### Calculated maximum atomic spin moment and work function of films with (110) faces that contain oxygen

The table below lists the calculated maximum atomic spin moment and work function of 7 films with (110) faces that contain oxygen. All values were obtained with r2SCAN in the unnamed plane-wave code. Before these calculations, the structures had been relaxed with PBEsol.

| crystal | crystal structure | film | max. spin moment of an atom (μB) | work function (eV) |
|---|---|---|---|---|
| EuO(110) | rock salt | 5.3 Å | 6.70 | 2.3 |
| Ce2Eu3O5(110) | – | 9 Å, Ce at the surface | 6.67 | 2.5 |
| Eu3Y2O5(110) | – | 9 Å, Y at the surface | 6.71 | 3.4 |
| NbVO4(110) | I4_1md | 7.0 Å | 1.13 | 5.5 |
| Ti3SeO5(110) | – | 10 Å, Se at the surface | 0.27 | 5.7 |
| Ti3SO5(110) | – | 10 Å, S at the surface | 0.22 | 6.0 |
| NiCuO4(110) | Imma | 6.0 Å | 0.41 | 6.7 |

There is a broad tendency for the work function to be smaller in crystals whose maximum atomic spin moment is larger. An exception is Eu3Y2O5(110): its maximum atomic spin moment is larger than that of EuO(110) (6.71 μB against 6.70 μB), yet its work function is larger (3.4 eV against 2.3 eV). The largest maximum atomic spin moment in the table belongs to Eu3Y2O5(110) (6.71 μB), and the smallest belongs to Ti3SO5(110) (0.22 μB).